Calculated longitudinal speed of sound and density of crystals of space group P4/mmm

Here are the longitudinal speed of sound and density I calculated for 9 crystals of space group P4/mmm, using PET-MAD-S 1.6 as implemented in UPET.

```
crystal   longitudinal speed of sound (km/s)  density (g/cm³)
CsKClF                                 3.272              2.9
ScBN2                                 10.287              3.7
Zr2TiIn                                4.424              6.7
TaAl6W                                 5.976              7.2
ZrMoC2                                 7.428              7.6
Ga2Ru                                  5.241              7.9
VZn6Mo                                 5.380              8.2
Ti2TaMo3                               4.711              9.6
TiRu2Mo                                5.426              9.8
```

As far as this table goes, the longitudinal speed of sound shows no clear dependence on the density. Of all the crystals in the table, TiRu2Mo has the highest density, at 9.8 g/cm³, while CsKClF has the lowest, at 2.9 g/cm³. If you separate out the 4 crystals that contain molybdenum, their mean density is 8.8 g/cm³, against 5.7 g/cm³ for the remaining ones.